For 8 crystals that contain zinc, volume per atom and density were calculated with MACE-MPA-0, using MACE. The mean atomic mass is not a calculated result. It follows from the formula.

```
crystal      structure  mean atomic mass (u)  volume per atom (Å³)  density (g/cm³)
SrZnH4          P4/mmm                    26                  11.6             3.74
Li4ZnCd3As4      P-43m                    61                  20.4             4.96
MgZnSn2Sb4         I-4                   102                  33.8             5.01
CaZnCd2O4         Amm2                    49                  16.0             5.12
ZnSnAs2          I-42d                    83                  26.2             5.29
ZrZnTl2S4         C2/m                    87                  24.0             5.99
ZnIn2GeO6         I4/m                    46                  11.5             6.72
BaSrZnWO6        F-43m                    57                  13.6             6.97
```

MgZnSn2Sb4 has the largest volume per atom in the table, 33.8 Å³, and ZnIn2GeO6 the smallest, 11.5 Å³. A higher mean atomic mass is mostly found in crystals whose volume per atom is larger.

The trend fails for SrZnH4 against ZnIn2GeO6. Volume per atom: 11.6 Å³ and 11.5 Å³. Mean atomic mass: 26 u and 46 u. So SrZnH4 has the larger volume per atom, yet its mean atomic mass is lower. Among the 3 crystals that contain oxygen, the mean volume per atom is 13.7 Å³. Among the others it is 23.2 Å³. These calculations do not show whether all of these crystals can be made. Some exist only on paper.